This table covers change in volume per atom, substitution energy and distance to the site's neighbours for 9 point defects in crystals that contain tungsten. The numbers come from calculations. They were run in MACE 0.3.16 with MACE-MPA-0.

| crystal | crystal structure | defect | change in volume (%) | substitution energy (eV) | mean distance to neighbours (Å) |
|---|---|---|---|---|---|
| W4MoN5 | P-6m2 | Bi-doped, cell of 40 atoms | 9.623 | 3.471 | 2.797 |
| Hf2W2C3 | R-3m | Cl-doped, cell of 28 atoms | 3.443 | 2.446 | 2.481 |
| W | bcc | Sb-doped, cell of 32 atoms | 0.600 | 2.322 | 2.799 |
| PtRhW6 | P4/mmm | Au-doped, cell of 32 atoms | 0.323 | 1.366 | 2.840 |
| W4Si7Ge | Amm2 | Zn-doped, cell of 36 atoms | 0.392 | 1.221 | 2.656 |
| AlGaW2B2 | Amm2 | Ge-doped, cell of 30 atoms | 0.577 | 1.214 | 2.315 |
| WB4 | Immm | Ta-doped, +1.5% biaxial strain in the (001) plane, cell of 30 atoms | 0.440 | 0.173 | 2.310 |
| TiAl2W3C2 | P3m1 | Mo-doped, cell of 32 atoms | −0.003 | −0.361 | 2.108 |
| HfW2 | cubic Laves | Re-doped, cell of 24 atoms | −0.475 | −0.409 | 2.689 |

Compare the substitution energy with the change in volume per atom. Crystals with a higher substitution energy mostly have a larger change in volume per atom too. This is a tendency, not a rule. Not every pair fits. Au-doped PtRhW6 has the higher substitution energy, 1.366 eV compared with 1.214 eV for Ge-doped AlGaW2B2. Its change in volume per atom, 0.323 %, is smaller than the 0.577 % of Ge-doped AlGaW2B2. Bi-doped W4MoN5 has the largest change in volume per atom in the table, at 9.623 %. Re-doped HfW2 has the smallest, at −0.475 %.